**Mean nearest-neighbour distance and work function of films that contain silicon**

The table below lists the mean nearest-neighbour distance and work function of 13 films that contain silicon, calculated with r2SCAN in the unnamed plane-wave code.

```
crystal,crystal structure,film,mean nearest-neighbour distance (Å),work function (eV)
TiSi(100),–,"11 Å, Ti at the surface",2.6263,3.8
ScNbSi2(010),Pmc2_1,5.2 Å,2.5216,4.0
CaCo2Si2(100),I4/mmm,11.5 Å,2.3799,4.1
WMoSi4(100),Cmmm,9.1 Å,2.5276,4.2
TaW2Si6(100),C2/m,7.9 Å,2.5444,4.4
W2SiC(11-20),P-6m2,8.9 Å,2.2108,4.5
Ni2SiGe(001),P2_1,9.2 Å,2.2877,4.6
NiPtSi2(010),Pmc2_1,22.9 Å,2.3153,4.7
NiPtSiGe(010),–,"12 Å, Pt at the surface",2.3502,4.7
HfCo2Si2(100),I4/mmm,3.7 Å,2.3005,4.7
NiRu2Si6(100),Immm,5.8 Å,2.3393,4.9
CoNi2Si6(100),Immm,5.7 Å,2.2875,5.0
Si6GeC(11-20),R3m,9.2 Å,2.1687,5.1
```

A larger work function mostly goes together with a smaller mean nearest-neighbour distance in this table. Exceptions exist, such as NiRu2Si6(100) compared with W2SiC(11-20). The work function of NiRu2Si6(100) (4.9 eV) is larger than that of W2SiC(11-20) (4.5 eV), but its mean nearest-neighbour distance (2.3393 Å) is larger than 2.2108 Å. The largest mean nearest-neighbour distance in the table is found for TiSi(100) (2.6263 Å), and the smallest mean nearest-neighbour distance for Si6GeC(11-20) (2.1687 Å).